Calculated band gap and density for 13 crystals that contain scandium follow. Method: PBEsol, program: VASP. Mean atomic mass is not a calculated result. It follows from the formula.

| crystal | band gap (eV) | mean atomic mass (u) | density (g/cm³) |
|---|---|---|---|
| ScAl2InO6 (I-42m) | 1.696 | 31 | 5.3 |
| YSc3In2N6 (Amm2) | 0.756 | 45 | 6.1 |
| Sc2SiSnO7 (Cm) | 3.937 | 32 | 4.1 |
| Sc2GaInN4 (Pm) | 1.608 | 41 | 5.0 |
| Sc2CuAgCl8 (P-4) | 2.195 | 45 | 2.7 |
| La2Sc4GaInN8 (Cmmm) | 0.000 | 47 | 5.9 |
| SrCaScReO6 (R-3m) | 0.000 | 45 | 6.0 |
| ScAuGe (P4_2/mmc) | 0.000 | 105 | 8.4 |
| Sc2InNi2 (P4/mbm) | 0.000 | 64 | 6.5 |
| Sc2AlGa2N5 (C2/m) | 1.179 | 33 | 5.4 |
| Sc2Al2GaN5 (Imm2) | 2.475 | 28 | 3.9 |
| ScTaGa2 (Pmn2_1) | 0.000 | 91 | 8.7 |
| Sc2ZnSnN4 (Pm) | 0.804 | 41 | 5.0 |

At the top of the density range is ScTaGa2 with 8.7 g/cm³. At the bottom is Sc2CuAgCl8 with 2.7 g/cm³. Crystals with a larger band gap mostly have a lower density. An exception: YSc3In2N6 has a larger band gap than La2Sc4GaInN8 (0.756 eV, 0.000 eV), while its density of 6.1 g/cm³ is higher than the 5.9 g/cm³ of La2Sc4GaInN8.

Calculated with PBEsol, band gaps usually come out smaller than in experiment.